Calculated density of states near the Fermi level and maximum atomic spin moment, point defects in crystals that contain nickel

Below are density of states near the Fermi level and maximum atomic spin moment for 6 point defects in crystals that contain nickel. All numbers come from our own optB86b-vdW calculations in VASP 6.6.1. Before these calculations, another method, PBEsol, relaxes the crystal structures.

| crystal | crystal structure | defect | DOS within 0.4 eV of the Fermi level (states/eV per atom) | max. spin moment of an atom (μB) |
|---|---|---|---|---|
| InNi3 | Cu3Au type | Sb-doped, cell of 32 atoms | 1.10 | 0.202 |
| HfCoNiSi2 | I-4m2 | As-doped, cell of 25 atoms | 0.62 | 0.458 |
| CaNi4O8 | R-3m | Au-doped, cell of 26 atoms | 0.44 | 1.355 |
| FeNi | C2 | 16.7% Co | 1.05 | 2.580 |
| FeNiPt2 | P4/mmm | 25% Co | 1.08 | 3.053 |
| NiCu3Pt | R3m | 8.33% Mn | 0.80 | 3.534 |

In this table the maximum atomic spin moment and the density of states near the Fermi level show no clear relation. The maximum atomic spin moment is largest for NiCu3Pt with 8.33% Mn (3.534 μB) and smallest for Sb-doped InNi3 (0.202 μB).